**Results for crystals of two elements, band gaps**

For 11 crystals of two elements, band gaps were computed with PBE+D3(BJ)+SOC, using GPAW, and are collected below. Relaxation of the structures was done separately, with PBE+D3(BJ), ahead of these runs. The mean atomic mass follows from the formula alone and is not an output of the runs.

```
crystal    structure  band gap (eV)  mean atomic mass (u)
AgI        rock salt          0.248                 117.4
AgI      zinc blende          1.068                 117.4
AgI           P4/nmm          0.912                 117.4
GaSe        P6_3/mmc          0.846                  74.3
InS         P6_3/mmc          0.755                  73.4
CdS          WC type          0.000                  72.2
CdS        NiAs type          0.660                  72.2
CdS         wurtzite          1.153                  72.2
CdS        rock salt          0.228                  72.2
CuSe          P4/nmm          0.000                  71.3
SnS2       CdI2 type          1.225                  60.9
```

Across these crystals, mean atomic mass and band gap do not follow each other in any evident way. InS and CdS (WC type) have nearly the same mean atomic mass (73.4 u and 72.2 u), but their band gap differs clearly: 0.755 eV against 0.000 eV.